Data on crystals of space group R3m: density, formation energy and mean nearest-neighbour distance

The table lists the density, formation energy and mean nearest-neighbour distance of 17 crystals of space group R3m, calculated with PET-MAD-S 1.6 in UPET 0.3.1. No calculation is needed for the mean atomic mass, which follows from the formula.

\begin{tabular}{lrrrr}
\hline
crystal & mean atomic mass (u) & density (g/cm³) & formation energy (eV/atom) & mean nearest-neighbour distance (Å) \\
\hline
TaC & 96 & 11.5 & -0.237 & 2.08 \\
SrZrPt2Bi2 & 164 & 10.5 & -0.893 & 2.80 \\
HgPtAs2 & 136 & 9.3 & 0.098 & 2.45 \\
Cd3PbTe2Se2 & 120 & 7.3 & -0.535 & 2.95 \\
NbGe2B & 62 & 6.7 & 0.239 & 2.37 \\
ZrTiC & 50 & 5.4 & -0.701 & 2.18 \\
B2SbN & 39 & 5.3 & 0.737 & 1.79 \\
AgGaS2 & 60 & 5.3 & -0.487 & 2.44 \\
Ga3In2As4P & 77 & 5.2 & -0.403 & 2.46 \\
Al2In2SbAs5 & 78 & 4.8 & -0.262 & 2.57 \\
GaAlN2 & 31 & 4.7 & -1.154 & 1.90 \\
Al2InBAs4 & 60 & 4.5 & -0.220 & 2.34 \\
Al2Ga2As3P & 56 & 4.2 & -0.541 & 2.42 \\
AlGa2InP4 & 51 & 3.9 & -0.512 & 2.38 \\
SiC3 & 16 & 3.3 & 0.392 & 1.64 \\
Si9Ge & 33 & 2.6 & 0.002 & 2.36 \\
Al7BP8 & 28 & 2.4 & -0.593 & 2.29 \\
\hline
\end{tabular}

Crystals with a larger mean nearest-neighbour distance mostly have a higher mean atomic mass as well. Al2Ga2As3P departs from this pattern relative to TaC. Its mean nearest-neighbour distance is larger, 2.42 Å against 2.08 Å, while its mean atomic mass is lower, 56 u against 96 u. The mean nearest-neighbour distance is largest for Cd3PbTe2Se2 (2.95 Å) and smallest for SiC3 (1.64 Å). HgPtAs2 and Al2Ga2As3P show that a similar mean nearest-neighbour distance need not mean a similar mean atomic mass. The mean nearest-neighbour distances are 2.45 Å and 2.42 Å, the mean atomic masses 136 u and 56 u.